### Calculated maximum gap near the Fermi level and change in volume per atom of point defects in crystals that contain copper

Using the unnamed code and r2SCAN+D4, we calculated the maximum gap near the Fermi level and change in volume per atom of 14 point defects in crystals that contain copper, and the table that follows lists them for each crystal.

```
crystal       crystal structure                      defect  max. gap near the Fermi level (eV)  change in volume (%)
Al2CuAgTe4                  I-4   P-doped, cell of 32 atoms                                 1.7                -2.259
CuBC4N4                   P-43m  Al-doped, cell of 40 atoms                                 2.4                -1.264
BaCu3O4                    Cmmm                    16.7% Li                                 0.4                -0.982
LaCuO2                     R-3m   H-doped, cell of 32 atoms                                 2.3                -0.402
InCuSe2                   I-42d                      25% As                                 0.3                -0.149
CuBS2                     I-42d                    6.25% Zn                                 1.9                 0.304
GaInCuAgTe4                 I-4                      20% Hg                                 0.6                 0.687
GaCuTe2                   I-42d  Cd-doped, cell of 40 atoms                                 0.8                 0.757
CaCu2S2                   P-3m1  Se-doped, cell of 45 atoms                                 1.6                 0.774
ZnCu2SiSe4               Pmn2_1                      25% Cd                                 0.9                 1.530
BaCu2O2                I4_1/amd  Cd-doped, cell of 30 atoms                                 1.0                 2.044
CuInS2                    I-42d  As-doped, cell of 32 atoms                                 0.6                 2.264
AlGaCu2S4                 I-42m  Br-doped, cell of 32 atoms                                 1.0                 3.002
Sr2ZnCu2S2O2             I4/mmm                      10% Cl                                 1.1                 4.567
```

A plot of the maximum gap near the Fermi level against the change in volume per atom would show the points scattered without a clear trend. If we split the table into the 5 crystals that contain sulfur and the remaining ones, the mean change in volume per atom is 2.182 % for the first group and -0.004 % for the second.